The work function and surface energy of 16 films with (010) faces are listed in the table below. All values were calculated at the PBEsol level with VASP.

| crystal | crystal structure | film | work function (eV) | surface energy (J/m²) |
|---|---|---|---|---|
| Zr2HfN3(010) | C2/m | 14.4 Å | 3.193 | 3.003 |
| BaScGa8(010) | C2/m | 4.6 Å | 3.863 | 0.714 |
| HfTaSi(010) | Pnma | 7.2 Å | 3.867 | 2.807 |
| Zn2Al3(010) | Immm | 7.1 Å | 4.135 | 1.049 |
| SiGeSn2(010) | Cm | 11.0 Å | 4.139 | 0.590 |
| TaWSi4(010) | Cmmm | 15.9 Å | 4.280 | 2.491 |
| TiTaAl6(010) | C2/m | 5.7 Å | 4.442 | 2.098 |
| W2C(010) | Pbcn | 9.1 Å | 4.498 | 3.502 |
| Sn2Sb2Te4Se(010) | Cm | 9.1 Å | 4.508 | 0.259 |
| VCoCu(010) | Imm2 | 14.0 Å | 4.571 | 3.038 |
| Fe3CoNiPd(010) | Cm | 7.2 Å | 4.686 | 2.519 |
| NiCu5(010) | Cmmm | 10.6 Å | 4.720 | 1.789 |
| Cu2Pt(010) | P2_1/m | 6.7 Å | 4.735 | 2.054 |
| VPt2(010) | Immm | 7.6 Å | 4.857 | 3.032 |
| PdPtSi2(010) | Pmc2_1 | 6.0 Å | 4.938 | 2.197 |
| MgCu2O3(010) | Pmmn | 4.7 Å | 5.724 | 1.500 |

No clear relation between the work function and the surface energy is apparent in this table. Although TiTaAl6(010) and W2C(010) have nearly equal values of the work function, 4.442 eV and 4.498 eV, the surface energy is 2.098 J/m² for TiTaAl6(010) and 3.502 J/m² for W2C(010). The highest surface energy in the table is found for W2C(010) (3.502 J/m²), and the lowest for Sn2Sb2Te4Se(010) (0.259 J/m²).